Minimum direct gap and formation energy across crystals of space group Cm that contain oxygen, as calculated

The minimum direct gap and formation energy shown for these 13 crystals of space group Cm that contain oxygen are calculated values, obtained with PBEsol in GPAW. No calculation is behind the mean atomic mass. The formula of each crystal determines it.

| crystal | mean atomic mass (u) | minimum direct gap (eV) | formation energy (eV/atom) |
|---|---|---|---|
| Zn3CdO4 | 46.6 | 0.3 | −1.3293 |
| Zn4CdO5 | 45.4 | 0.3 | −1.3545 |
| Zn4S3O | 46.7 | 0.7 | −0.9054 |
| Mg3Zn2HgO6 | 41.7 | 0.8 | −1.8416 |
| ZnCdSi2O6 | 33.0 | 1.4 | −2.0081 |
| Al3InSn2O8 | 40.1 | 1.7 | −2.1550 |
| ZnAl4CdO8 | 29.6 | 2.0 | −2.4086 |
| K3TaNb2O9 | 41.9 | 2.3 | −2.6522 |
| Y3ScSi6N8O6 | 28.7 | 3.0 | −2.1175 |
| ZrHfTi2O8 | 41.1 | 3.4 | −3.2949 |
| Lu2ScNbO7 | 54.5 | 4.1 | −3.3137 |
| Y2HfSiO7 | 45.1 | 4.8 | −3.3704 |
| Si3GeO8 | 23.7 | 5.1 | −2.3951 |

Sorting the table by minimum direct gap reveals a broad trend: crystals with a larger minimum direct gap mostly have a lower formation energy. The rule does not hold for every pair. Si3GeO8 has a larger minimum direct gap than ZrHfTi2O8 (5.1 eV against 3.4 eV), yet a higher formation energy (−2.3951 eV/atom against −3.2949 eV/atom). Y3ScSi6N8O6 and ZnAl4CdO8 likewise do not follow the rule. The minimum direct gap of Y3ScSi6N8O6 is 3.0 eV and thus larger than that of ZnAl4CdO8 at 2.0 eV, whereas the formation energy of Y3ScSi6N8O6, −2.1175 eV/atom, is higher than that of ZnAl4CdO8, −2.4086 eV/atom.